**Crystals of space group P4/mmm: maximum zone-centre phonon frequency without LO shift, minimum optical phonon frequency and mean nearest-neighbour distance**

Below are the maximum zone-centre phonon frequency without LO shift, minimum optical phonon frequency and mean nearest-neighbour distance of 9 crystals of space group P4/mmm. The calculations used SevenNet-l3i5 as implemented in SevenNet.

| crystal | max. phonon at Γ, no LO shift (cm⁻¹) | min. optical phonon at Γ (cm⁻¹) | mean nearest-neighbour distance (Å) |
|---|---|---|---|
| Sr2LaNbO6 | 750.2 | −315.46 | 2.274 |
| NbGaSn2O6 | 707.3 | −196.84 | 2.131 |
| FeNi6Pt | 276.8 | 105.19 | 2.487 |
| Hf2GePbO6 | 810.6 | −213.56 | 2.220 |
| LaAl2FeO6 | 919.1 | −359.72 | 1.999 |
| Ni3PtSi8 | 349.0 | 53.10 | 2.363 |
| Ca2ZnCdO4 | 416.8 | −180.04 | 2.343 |
| Ba2MnSnO6 | 592.4 | −164.16 | 2.187 |
| Mg6TeSe2S3 | 292.2 | −89.38 | 2.657 |

Mg6TeSe2S3 has the largest mean nearest-neighbour distance in the table, 2.657 Å, and LaAl2FeO6 has the smallest mean nearest-neighbour distance, 1.999 Å. Crystals with a larger mean nearest-neighbour distance mostly have a lower maximum zone-centre phonon frequency without LO shift. Sr2LaNbO6 and Ba2MnSnO6 run counter to this tendency. The mean nearest-neighbour distance of Sr2LaNbO6 (2.274 Å) exceeds that of Ba2MnSnO6 (2.187 Å), whereas the maximum zone-centre phonon frequency without LO shift of Sr2LaNbO6 (750.2 cm⁻¹) is higher than that of Ba2MnSnO6 (592.4 cm⁻¹).

Negative values in the phonon table mark imaginary frequencies. Such a frequency shows that the structure, as given, is not stable.